A survey of electron affinity, band gap and ionisation energy in films that contain germanium

The table below lists the calculated electron affinity, band gap and ionisation energy of 11 films that contain germanium, obtained with rSCAN in GPAW. The crystal structures had been relaxed beforehand with PBEsol.

| crystal | crystal structure | film | electron affinity (eV) | band gap (eV) | ionisation energy (eV) |
|---|---|---|---|---|---|
| Mg2Ge(111) | – | 11 Å, Mg at the surface | 2.678 | 0.78 | 3.459 |
| SiGe(110) | zinc blende | 5.9 Å, H-capped | 3.129 | 1.77 | 4.898 |
| Ge3Sn(11-20) | P3m1 | 6.2 Å, H-capped | 3.167 | 2.03 | 5.197 |
| Si2Ge(11-20) | P3m1 | 5.9 Å, H-capped | 3.224 | 1.74 | 4.965 |
| Ge4H(111) | – | 13 Å, H-capped, H at the surface | 3.977 | 0.65 | 4.625 |
| GeTe(11-20) | R3m | 10.4 Å | 4.240 | 0.64 | 4.878 |
| Mg4Be2Ge3(111) | – | 11 Å, Be at the surface | 4.540 | 0.59 | 5.134 |
| GeS2(110) | I-42d | 9.8 Å | 4.699 | 2.26 | 6.962 |
| BeGeAs2(11-20) | P3m1 | 9.5 Å | 4.752 | 0.61 | 5.359 |
| Si3GeC2(010) | Cc | 10.1 Å | 4.870 | 0.16 | 5.032 |
| Ge4Br(111) | – | 13 Å, H-capped, Br at the surface | 5.226 | 0.51 | 5.737 |

At one end of the range sits Ge4Br(111), with an electron affinity of 5.226 eV. At the other end is Mg2Ge(111), with 2.678 eV. Looking down the table, the crystals with a higher ionisation energy mostly show a larger electron affinity as well. Ge3Sn(11-20) does not fit this tendency: its ionisation energy is higher than that of GeTe(11-20) (5.197 eV against 4.878 eV), yet its electron affinity is smaller (3.167 eV against 4.240 eV). Likewise, the ionisation energy of SiGe(110) (4.898 eV) is higher than that of Ge4H(111) (4.625 eV), even though the electron affinity of SiGe(110) is smaller: 3.129 eV against 3.977 eV. Compare SiGe(110) (ionisation energy 4.898 eV, electron affinity 3.129 eV) with GeTe(11-20) (ionisation energy 4.878 eV, electron affinity 4.240 eV): nearly equal in ionisation energy, yet clearly apart in electron affinity.